Using LDA in GPAW, we calculated the band gaps of 13 crystals that contain zinc, and the results are listed below. Structure relaxation was done separately, with r2SCAN, ahead of the calculations reported here. Mean atomic mass needs no calculation of the crystal. It is fixed by the formula.

| crystal | band gap (eV) | mean atomic mass (u) |
|---|---|---|
| ZnSn2O3 (C2/m) | 1.3 | 58.47 |
| ZnCdW2Se8 (P2) | 0.0 | 98.10 |
| ZnO (P4_2/mnm) | 0.7 | 40.69 |
| Mg3Zn4Cd2Se9 (Cm) | 1.1 | 70.56 |
| ZnBeSe2 (Pmc2_1) | 2.2 | 58.08 |
| LiZnP (half-Heusler) | 1.3 | 34.43 |
| Mg2ZnHgTe4 (I-42m) | 0.9 | 103.12 |
| Zn3CdO4 (Amm2) | 0.3 | 46.57 |
| TiZnCu2Se4 (I-42m) | 0.4 | 69.53 |
| MgZn2Se3 (P-3m1) | 0.0 | 65.33 |
| ZnS (rock salt) | 0.0 | 48.72 |
| ZnAuH2 (P4/mmm) | 0.0 | 66.09 |
| Zn5Cd3O8 (Pm) | 0.0 | 49.51 |

For these crystals, band gap and mean atomic mass do not follow each other in any clear way.